Results for crystals that contain molybdenum: volume per atom and effective electron mass

Calculations with GFN1-xTB in tblite provide the volume per atom and effective electron mass of 13 crystals that contain molybdenum, which are set out in the table below. The column of mean atomic masses stands apart from the rest, as these values follow from the formula rather than from the calculations.

```
crystal     structure  volume per atom (Å³)  electron mass (mₑ)  mean atomic mass (u)
WMo3TeS7         P3m1                  17.7                0.85                 68.64
W2Mo2SeS7          Cm                  17.5                0.85                 71.91
W2Mo2SeS7          Pm                  17.4                0.79                 71.91
W2Mo2SeS7        P3m1                  17.5                0.88                 71.91
W3MoSe2S6        P3m1                  17.5                0.87                 83.15
W2MoSe2S4          Cm                  17.7                0.95                 83.31
WMoSe2S2        P-6m2                  18.2                0.59                 83.64
W2Mo2Se5S3       P3m1                  18.4                0.95                 87.55
W2Mo2Se5S3         Pm                  18.5                0.85                 87.55
WMo3Se12           P4                  26.5                1.32                 88.71
W3MoSe4S4          Pm                  18.0                0.89                 90.97
WMoSe6           P4cc                  26.3                1.24                 94.20
W2Mo2Se7S        P3m1                  19.0                0.99                 95.37
```

In most cases, a crystal whose volume per atom is larger than that of another also has the higher mean atomic mass of the two, though some pairs depart from this pattern. An exception can be seen in WMo3TeS7 compared with W3MoSe2S6, since WMo3TeS7 has a larger volume per atom (17.7 Å³ as opposed to 17.5 Å³) but a lower mean atomic mass (68.64 u as opposed to 83.15 u).

The comparison of W2Mo2Se5S3 (Pm) with W3MoSe4S4 gives a further exception. Here the larger volume per atom belongs to W2Mo2Se5S3 (Pm) (18.5 Å³, against 18.0 Å³ for W3MoSe4S4), while the mean atomic mass of W2Mo2Se5S3 (Pm), at 87.55 u, is lower than the 90.97 u found for W3MoSe4S4. Although the volume per atom of WMo3TeS7 (17.7 Å³) is almost identical to that of W3MoSe2S6 (17.5 Å³), the two differ markedly in mean atomic mass, with 68.64 u against 83.15 u.